# Ionisation energy and band gap of films with (11-20) faces

The table holds calculated ionisation energy and band gap. It covers 17 films with (11-20) faces. The calculations used PBEsol in VASP. Structures: relaxed first with LDA, a separate method.

```
crystal,crystal structure,film,ionisation energy (eV),band gap (eV)
Ba2PCl(11-20),R-3m,4.6 Å,2.94,1.32
Si2Ge3Sn(11-20),P3m1,"8.0 Å, H-capped",4.49,1.09
Zn2AsBr(11-20),R3m,10.1 Å,4.98,0.79
AlInSbAs(11-20),P3m1,6.4 Å,4.98,0.38
Al2SbAs(11-20),R3m,10.4 Å,4.99,0.43
AlGaInAs3(11-20),P3m1,8.1 Å,5.10,1.02
AlB3As2P2(11-20),R3m,8.5 Å,5.12,0.32
Hg2TeSe(11-20),P3m1,8.8 Å,5.15,0.79
ScInCdO4(11-20),R3m,8.5 Å,5.43,1.64
GaInN2(11-20),P3m1,6.6 Å,5.45,0.93
Cd2TeSe(11-20),P3m1,8.8 Å,5.54,1.60
Al2GaP3(11-20),P3m1,9.6 Å,5.57,0.87
Si3Ge(11-20),P3m1,"3.8 Å, H-capped",5.58,2.87
Zn3Cd2Se2S3(11-20),R3m,5.9 Å,5.95,2.19
InGaZnO4(11-20),R3m,8.2 Å,5.99,1.47
MgCdS2(11-20),P3m1,8.1 Å,6.32,2.58
MgSiO3(11-20),R-3,7.1 Å,6.65,3.62
```

The ionisation energy is highest for MgSiO3(11-20), 6.65 eV, and lowest for Ba2PCl(11-20), 2.94 eV. As a rule, the band gap is larger where the ionisation energy is higher. The rule is not strict. Compare AlB3As2P2(11-20) and Ba2PCl(11-20). The ionisation energy of AlB3As2P2(11-20) is higher: 5.12 eV against 2.94 eV. But its band gap is smaller: 0.32 eV against 1.32 eV. Crystals that contain phosphorus: 3 entries, mean ionisation energy 4.54 eV. All others: mean ionisation energy 5.47 eV. A close ionisation energy does not imply a close band gap. For Al2GaP3(11-20) the values are 5.57 eV and 0.87 eV. For Si3Ge(11-20) they are 5.58 eV and 2.87 eV.